For 14 crystals of space group Pm we have calculated the minimum direct gaps with GLLB-SC, using GPAW 26.7.0, and the results are collected in the following table. Before these calculations were made, the crystal structures had been relaxed with a different method, PBEsol. The column for the mean atomic mass requires no calculation, as it is given by the formula of each crystal.

```json
[
  {"crystal": "Al7GaN8", "mean atomic mass (u)": 23, "minimum direct gap (eV)": 5.935},
  {"crystal": "Zn3CdO4", "mean atomic mass (u)": 47, "minimum direct gap (eV)": 1.713},
  {"crystal": "Al7BN8", "mean atomic mass (u)": 19, "minimum direct gap (eV)": 6.540},
  {"crystal": "Pb4Te3S", "mean atomic mass (u)": 155, "minimum direct gap (eV)": 1.003},
  {"crystal": "Al3InN4", "mean atomic mass (u)": 31, "minimum direct gap (eV)": 3.617},
  {"crystal": "HfTiGe2O8", "mean atomic mass (u)": 42, "minimum direct gap (eV)": 5.973},
  {"crystal": "TiSi5N8", "mean atomic mass (u)": 21, "minimum direct gap (eV)": 3.982},
  {"crystal": "TaNbO5", "mean atomic mass (u)": 51, "minimum direct gap (eV)": 4.487},
  {"crystal": "Al3InAs4", "mean atomic mass (u)": 62, "minimum direct gap (eV)": 2.217},
  {"crystal": "AlGaInB5N8", "mean atomic mass (u)": 24, "minimum direct gap (eV)": 4.087},
  {"crystal": "Cd6HgPbSe8", "mean atomic mass (u)": 107, "minimum direct gap (eV)": 1.385},
  {"crystal": "ZrSi5N8", "mean atomic mass (u)": 25, "minimum direct gap (eV)": 4.800},
  {"crystal": "Al3InP4", "mean atomic mass (u)": 40, "minimum direct gap (eV)": 2.875},
  {"crystal": "Pb4SeS3", "mean atomic mass (u)": 125, "minimum direct gap (eV)": 0.829}
]
```

In most cases, a crystal with a larger minimum direct gap has a lower mean atomic mass, though this should be read as a tendency rather than a strict rule. Looking closely, HfTiGe2O8 and TiSi5N8 do not fit the pattern. The minimum direct gap is 5.973 eV for HfTiGe2O8 and 3.982 eV for TiSi5N8, while the mean atomic mass is 42 u for HfTiGe2O8 and 21 u for TiSi5N8, so the mean atomic mass of HfTiGe2O8 is higher. A further exception appears when we compare TaNbO5 with Al3InN4. Although TaNbO5 has a larger minimum direct gap than Al3InN4, 4.487 eV as opposed to 3.617 eV, its mean atomic mass is higher, at 51 u compared with 31 u.

We should keep in mind that such calculations say nothing about whether every one of these crystals can be made. Some of them are known only on paper.